### Calculated electron affinity, minimum direct gap and ionisation energy of films that contain titanium

The table lists the electron affinity, minimum direct gap and ionisation energy of 19 films that contain titanium, calculated with r2SCAN in VASP 6.6.1. Structure relaxation was done earlier, with PBEsol.

| crystal | crystal structure | film | electron affinity (eV) | minimum direct gap (eV) | ionisation energy (eV) |
|---|---|---|---|---|---|
| TiGe2O6(001) | C2 | 17.3 Å | 4.05 | 4.59 | 8.6 |
| TiTl2F6(11-20) | P-3m1 | 11.8 Å | 4.04 | 3.94 | 8.0 |
| HfTiO4(010) | P2_1/m | 7.7 Å | 3.44 | 4.34 | 7.8 |
| ZrTiO4(100) | Pmn2_1 | 7.8 Å | 3.34 | 4.34 | 7.7 |
| Hf2Ti2SO7(100) | – | 8 Å, S at the surface | 4.36 | 3.29 | 7.6 |
| Ti2SO3(001) | – | 9 Å, S at the surface | 5.16 | 2.46 | 7.5 |
| TiGeO4(100) | Pmn2_1 | 8.7 Å | 4.13 | 2.67 | 6.8 |
| TiZnO3(0001) | R-3 | 13.8 Å | 3.21 | 3.54 | 6.7 |
| TiMoN2O2(001) | C2/m | 12.6 Å | 5.00 | 1.90 | 6.6 |
| TiSiO4(001) | P2_1 | 4.8 Å | 5.23 | 1.27 | 6.5 |
| CaTiO3(001) | Pnma | 10.7 Å | 3.25 | 3.19 | 6.4 |
| Ti3Se2O4(001) | – | 7 Å, Se at the surface | 5.60 | 0.83 | 6.4 |
| TiSnS4(110) | Imma | 5.0 Å | 5.22 | 1.01 | 6.2 |
| ZrTiS4(010) | P2_1/m | 7.3 Å | 5.07 | 1.28 | 6.2 |
| Ti3Sn3Te2S10(110) | – | 8 Å, Te at the surface | 5.48 | 0.27 | 5.7 |
| KLaTiO4(100) | P4/nmm | 3.8 Å | 1.58 | 3.97 | 5.5 |
| Ti3O5(001) | Cmcm | 5.0 Å | 3.68 | 1.27 | 4.9 |
| RbTiPBr2(11-20) | P-6m2 | 6.3 Å | 3.19 | 1.66 | 4.7 |
| TiAlN2(11-20) | P3m1 | 6.3 Å | 2.93 | 0.73 | 3.6 |

Crystals with a higher ionisation energy mostly have a larger minimum direct gap as well. Compare TiMoN2O2(001) and KLaTiO4(100): the ionisation energy of TiMoN2O2(001) is higher (6.6 eV against 5.5 eV), while its minimum direct gap of 1.90 eV is smaller than the 3.97 eV of KLaTiO4(100). Ti3Se2O4(001) and RbTiPBr2(11-20) form a further exception. Ti3Se2O4(001)'s ionisation energy is higher, at 6.4 eV against 4.7 eV, and still its minimum direct gap is smaller: 0.83 eV against 1.66 eV for RbTiPBr2(11-20). With an ionisation energy of 6.5 eV for TiSiO4(001) and 6.4 eV for CaTiO3(001), the two are close in ionisation energy, yet their minimum direct gaps differ clearly: 1.27 eV against 3.19 eV. The minimum direct gap is largest for TiGe2O6(001) and smallest for Ti3Sn3Te2S10(110), with values of 4.59 eV and 0.27 eV. Among the 13 crystals that contain oxygen, the minimum direct gap averages 2.90 eV. The other crystals average 1.48 eV.